Crystals of space group Cm: shear modulus, bulk modulus and formation energy

Calculated here with SevenNet-0+D3(BJ) in SevenNet: shear modulus, bulk modulus and formation energy of 11 crystals of space group Cm, one row per crystal.

```
crystal      shear modulus (GPa)  bulk modulus (GPa)  formation energy (eV/atom)
AlInO3                        55              103.05                       −2.25
AlGa4InAs6                    25               62.86                       −0.31
CdH2O2                        21               60.30                       −1.14
Al2Ga2Sb3As                   18               52.53                       −0.15
Hf3SeS5                       25               44.44                       −1.64
HgCdTe2                        8               40.27                       −0.23
Bi4TeSe5                      12               36.65                       −0.39
Bi2Te2Se                      11               36.07                       −0.30
Ga2In2SeS3                    14               32.35                       −0.62
GaIn3Se4                      13               32.16                       −0.51
ZnSn7O8                       15               23.98                       −1.36
```

On the whole, bulk modulus and shear modulus rise together. Where the bulk modulus is higher, the shear modulus is mostly higher too. An exception is HgCdTe2 against ZnSn7O8. Its bulk modulus is higher (40.27 GPa against 23.98 GPa), yet its shear modulus is lower (8 GPa against 15 GPa). The highest shear modulus in the table belongs to AlInO3 (55 GPa), the lowest shear modulus to HgCdTe2 (8 GPa). The 3 crystals that contain aluminium have a mean shear modulus of 33 GPa, against 15 GPa for the rest.